**A table of mean nearest-neighbour distance and surface energy for films with (010) faces**

The table lists the mean nearest-neighbour distance and surface energy of 11 films with (010) faces, calculated with PET-OMAD-S in UPET 0.3.1.

| crystal | crystal structure | film | mean nearest-neighbour distance (Å) | surface energy (J/m²) |
|---|---|---|---|---|
| Y2Al3SiSn(010) | Cm | 6.2 Å | 2.724 | 1.11 |
| Sc2GeTe3Se(010) | Imm2 | 11.6 Å | 2.705 | 0.28 |
| NbTe2(010) | C2/m | 7.2 Å | 2.660 | 0.72 |
| InPt4Sb(010) | C2/m | 5.9 Å | 2.609 | 1.52 |
| TiNbGe2(010) | Cmmm | 4.7 Å | 2.595 | 1.05 |
| In2Cu(010) | C2/m | 3.5 Å | 2.566 | 0.75 |
| ZrTiSi2(010) | Pmc2_1 | 15.4 Å | 2.516 | 2.33 |
| Al2GaInSb2P2(010) | Cm | 4.1 Å | 2.409 | 0.48 |
| Nb2S5(010) | Pmmn | 15.1 Å | 2.269 | 0.55 |
| Al3SbPN(010) | Cm | 7.3 Å | 2.077 | 0.64 |
| SiGeO4(010) | Cmmm | 12.3 Å | 1.796 | 1.09 |

In this table, the mean nearest-neighbour distance and the surface energy show no clear relation. The mean nearest-neighbour distance is almost equal for Y2Al3SiSn(010) and Sc2GeTe3Se(010), at 2.724 Å and 2.705 Å, while the surface energy differs clearly, at 1.11 J/m² and 0.28 J/m².